### Calculated formation energy, maximum zone-centre phonon frequency without LO shift, longitudinal speed of sound and shear modulus of crystals that contain arsenic

This table holds 9 crystals that contain arsenic. Each row gives the formation energy, maximum zone-centre phonon frequency without LO shift, longitudinal speed of sound and shear modulus, calculated with MACE-MPA-0+D3(BJ) in MACE. These results say nothing about whether each crystal can be made. Some of the crystals exist only on paper.

| crystal | formation energy (eV/atom) | max. phonon at Γ, no LO shift (cm⁻¹) | longitudinal speed of sound (km/s) | shear modulus (GPa) |
|---|---|---|---|---|
| In5Sb2AsP2 (R3m) | -0.08 | 320.8 | 3.82 | 18.2 |
| GaInAs2 (P3m1) | -0.22 | 247.2 | 4.12 | 24.7 |
| AlGaIn3As5 (R3m) | -0.23 | 346.8 | 4.22 | 23.0 |
| Al3SbAs2 (Imm2) | -0.29 | 342.9 | 5.46 | 31.3 |
| AlGa4As5 (I-4m2) | -0.34 | 351.4 | 5.03 | 36.4 |
| Al4SbAsP2 (R3m) | -0.37 | 459.1 | 6.26 | 34.4 |
| Al3AsP2 (I-4m2) | -0.53 | 438.5 | 7.32 | 41.3 |
| Y4As2Se3 (P-6m2) | -1.39 | 229.1 | 3.74 | 14.9 |
| NbAsO4 (P-1) | -2.14 | 846.6 | 4.67 | 39.2 |

The longitudinal speed of sound ranges from 3.74 km/s for Y4As2Se3 to 7.32 km/s for Al3AsP2. The shear modulus and the longitudinal speed of sound tend to rise together. A higher shear modulus usually goes with a higher longitudinal speed of sound. An exception is NbAsO4 against Al3SbAs2: NbAsO4 has the higher shear modulus of the two (39.2 GPa against 31.3 GPa), yet its longitudinal speed of sound of 4.67 km/s is lower than that of Al3SbAs2 (5.46 km/s). The mean longitudinal speed of sound is 5.66 km/s for the 5 crystals that contain aluminium and 4.09 km/s for all others.